### Minimum direct gap and formation energy of crystals that contain tin

For 17 crystals that contain tin, the minimum direct gap and formation energy were calculated with r2SCAN in VASP and are given in the table.

```
crystal            minimum direct gap (eV)  formation energy (eV/atom)
ZnSnAs2 (I-42d)                       0.33                      -0.266
Sn4TeSe2S5 (Cm)                       0.36                      -0.411
Si3Sn (P2/m)                          0.45                       0.122
SnPb3Te4 (C2/m)                       0.78                      -0.448
PtSnSe (P2_13)                        0.92                      -0.635
HfSnSO2 (P4/mmm)                      0.92                      -2.109
IrSnSe (P2_1/c)                       1.01                      -0.468
Sn4Te2SeS (Pm)                        1.03                      -0.320
Tl2SnBr6 (Fm-3m)                      1.54                      -1.024
ZnSn2O3 (Cmm2)                        1.77                      -1.319
MgSn3C4N8 (R-3m)                      2.17                      -0.040
CaSn2O5 (C2/c)                        2.24                      -2.163
CaSn2PbO6 (Fm-3m)                     2.40                      -1.968
SnO2 (I4/mmm)                         2.49                      -1.358
LiTiSnBiO6 (R3)                       2.64                      -2.201
CaSnO3 (P4mm)                         3.20                      -2.408
Hf2SiSnO8 (I-4m2)                     4.18                      -3.041
```

- A larger minimum direct gap mostly goes with a lower formation energy in this table.
- MgSn3C4N8 has a larger minimum direct gap than PtSnSe, 2.17 eV against 0.92 eV. Its formation energy is nevertheless higher, -0.040 eV/atom against -0.635 eV/atom.
- Si3Sn has the highest formation energy in the set, 0.122 eV/atom, while Hf2SiSnO8 has the lowest formation energy, -3.041 eV/atom.